### Density of states near the Fermi level and maximum zone-centre phonon frequency without LO shift for a set of crystals that contain nitrogen

Calculations with rev-vdW-DF2 in VASP were carried out for 6 crystals that contain nitrogen, and the resulting density of states near the Fermi level and maximum zone-centre phonon frequency without LO shift are tabulated below. The mean atomic mass is not a result of the calculations but follows directly from the chemical formula.

```json
[
  {"crystal": "ScBN2", "structure": "Amm2", "mean atomic mass (u)": 21, "DOS within 0.2 eV of the Fermi level (states/eV per atom)": 0.066, "max. phonon at Γ, no LO shift (cm⁻¹)": 1180},
  {"crystal": "AlBSbN", "structure": "P3m1", "mean atomic mass (u)": 43, "DOS within 0.2 eV of the Fermi level (states/eV per atom)": 0.259, "max. phonon at Γ, no LO shift (cm⁻¹)": 831},
  {"crystal": "NbN", "structure": "rock salt", "mean atomic mass (u)": 53, "DOS within 0.2 eV of the Fermi level (states/eV per atom)": 0.490, "max. phonon at Γ, no LO shift (cm⁻¹)": 399},
  {"crystal": "AlBAsN", "structure": "P3m1", "mean atomic mass (u)": 32, "DOS within 0.2 eV of the Fermi level (states/eV per atom)": 0.128, "max. phonon at Γ, no LO shift (cm⁻¹)": 1068},
  {"crystal": "CuN2", "structure": "fluorite", "mean atomic mass (u)": 31, "DOS within 0.2 eV of the Fermi level (states/eV per atom)": 0.331, "max. phonon at Γ, no LO shift (cm⁻¹)": 339},
  {"crystal": "Al2B2PN3", "structure": "Pmm2", "mean atomic mass (u)": 19, "DOS within 0.2 eV of the Fermi level (states/eV per atom)": 0.165, "max. phonon at Γ, no LO shift (cm⁻¹)": 1401}
]
```

On the whole, a higher density of states near the Fermi level is accompanied by a lower maximum zone-centre phonon frequency without LO shift, though some exceptions occur. Exceptions do occur. For NbN, a density of states near the Fermi level of 0.490 states/eV per atom is found together with a maximum zone-centre phonon frequency without LO shift of 399 cm⁻¹, and for CuN2, a density of states near the Fermi level of 0.331 states/eV per atom together with a maximum zone-centre phonon frequency without LO shift of 339 cm⁻¹. Thus NbN has the higher density of states near the Fermi level, but its maximum zone-centre phonon frequency without LO shift is higher.